This page collects the lattice parameter a and formation energy of 7 crystals of space group Pmm2 that contain platinum, as calculated with r2SCAN in the unnamed code. The mean atomic mass is not a calculated result. It follows directly from the chemical formula.

```
crystal      a (Å)  mean atomic mass (u)  formation energy (eV/atom)
TaPt2Mo       2.77                 166.8                     -0.5316
Ti2TaNi6Pt3   3.76                 101.2                     -0.5309
Pt2WMo        2.73                 167.5                     -0.3017
MnFe2Ni6Pt3   3.67                  92.0                     -0.2898
Zn2Cd4PdPt    3.01                 110.2                     -0.2226
Ti2TaCu6Pt3   3.87                 103.6                     -0.1969
AgPtW2        2.74                 167.7                      0.2668
```

Ti2TaCu6Pt3 has the largest lattice parameter a in the table, at 3.87 Å, while Pt2WMo has the smallest lattice parameter a, at 2.73 Å. A higher mean atomic mass tends to go with a smaller lattice parameter a, although not in every case. This does not hold for Ti2TaCu6Pt3 and MnFe2Ni6Pt3. The mean atomic mass of Ti2TaCu6Pt3 is higher (103.6 u against 92.0 u), but its lattice parameter a of 3.87 Å is larger than the 3.67 Å of MnFe2Ni6Pt3.